For 13 crystals of space group P3m1, the following table gives the Poisson's ratio, elastic constant C12 and Young's modulus. All values were calculated with MACE-MPA-0, using MACE 0.3.16.

```
crystal         Poisson's ratio  C12 (GPa)  Young's modulus (GPa)
EuZn2AsP                  0.278      38.63                     83
LiCrAsCl                  0.303      31.94                     48
LiCrAsI                   0.307      24.83                     40
GaAlAs2                   0.309      58.94                     86
Al5BSb6                   0.311      42.43                     65
FeMoBiP                   0.320      81.21                    116
MgZn2CdTe4                0.325      31.69                     42
CaTiSeO2                  0.329      90.48                    105
InBP2                     0.350      40.84                     63
Zn5HgTeS5                 0.352      43.64                     52
In2Co3Cu3Ag3Pd            0.361      76.33                     77
Ni7Si2Ge2                 0.364     181.29                    133
SrHfCO                    0.398      82.21                     63
```

By and large, Poisson's ratio and elastic constant C12 rise together in this table, with a higher Poisson's ratio usually meaning a higher elastic constant C12. An exception is MgZn2CdTe4: its Poisson's ratio is higher than that of GaAlAs2 (0.325 against 0.309), yet its elastic constant C12 is lower (31.69 GPa against 58.94 GPa).

InBP2 and FeMoBiP also run against the tendency. Although the Poisson's ratio of InBP2 is higher (0.350, compared with 0.320 for FeMoBiP), its elastic constant C12 is lower, at 40.84 GPa as opposed to 81.21 GPa. Dividing the table into the 4 crystals that contain arsenic and those that do not gives mean Poisson's ratio values of 0.299 and 0.346 respectively.